This table lists the density of states near the Fermi level, mean nearest-neighbour distance and net spin moment per atom of 8 films that contain platinum. The values were calculated with PBEsol in Quantum ESPRESSO.

| crystal | crystal structure | film | DOS within 0.2 eV of the Fermi level (states/eV per atom) | mean nearest-neighbour distance (Å) | net moment per atom (μB) |
|---|---|---|---|---|---|
| Mn2PdPt(110) | Pmmm | 6.6 Å | 0.52 | 2.61 | 2.23 |
| MnPtAs(110) | half-Heusler | 4.2 Å | 0.70 | 2.49 | 1.40 |
| AlCoPt(100) | I4mm | 4.1 Å | 0.95 | 2.42 | 0.63 |
| FePt(110) | P4/mmm | 7.6 Å | 1.09 | 2.61 | 1.71 |
| CoPt(001) | – | 9 Å, Pt at the surface | 1.22 | 2.55 | 1.24 |
| NiPt2Ir(010) | – | 8 Å, Ni at the surface | 1.43 | 2.55 | 0.14 |
| CoNiPt(010) | Imm2 | 3.6 Å | 1.52 | 2.42 | 1.06 |
| NiPt(110) | P4/mmm | 7.6 Å | 1.60 | 2.56 | 0.50 |

The net spin moment per atom ranges from 0.14 μB for NiPt2Ir(010) to 2.23 μB for Mn2PdPt(110). The density of states near the Fermi level and the net spin moment per atom seem to move in opposite directions. There may be exceptions to this. One exception can be seen when CoPt(001) is compared with AlCoPt(100). CoPt(001) has the higher density of states near the Fermi level, 1.22 states/eV per atom against 0.95 states/eV per atom. But its net spin moment per atom is larger, 1.24 μB against 0.63 μB. The 3 crystals that contain nickel have a mean net spin moment per atom of 0.57 μB. The other crystals have a mean net spin moment per atom of 1.44 μB.